The table below lists 7 crystals that contain yttrium. For each crystal it gives the effective hole mass, formation energy, volume per atom and band gap. All values were calculated with MS2 in VASP.

```
crystal	hole mass (mₑ)	formation energy (eV/atom)	volume per atom (Å³)	band gap (eV)
K2Y2S3O (Pm)	0.72	-2.220	23.949	2.7
LuYO3 (P3m1)	0.84	-3.769	12.828	4.6
Y2ScAl2N5 (R3m)	3.46	-1.363	14.182	2.4
CsYS2 (R-3m)	0.63	-2.021	29.000	2.5
Y2Tl2S3O (Pm)	0.45	-1.809	24.336	1.5
YVO4 (I4_1/amd)	4.16	-3.160	13.392	3.1
LaYO3 (R-3c)	0.98	-3.627	15.322	4.7
```

There is a tendency in the table. Crystals with a larger effective hole mass generally show a smaller volume per atom. It holds for most crystals, but not necessarily for all. Not every crystal follows this trend. Compare Y2ScAl2N5 with LuYO3. Y2ScAl2N5 has the larger effective hole mass of the two, 3.46 mₑ against 0.84 mₑ. Yet its volume per atom is larger, 14.182 Å³ against 12.828 Å³. Which crystal has the largest effective hole mass? The answer is YVO4, with 4.16 mₑ. The smallest effective hole mass is found for Y2Tl2S3O, with 0.45 mₑ. The table contains 3 crystals that contain sulfur. For these, the mean effective hole mass comes to 0.60 mₑ. For all others it comes to 2.36 mₑ.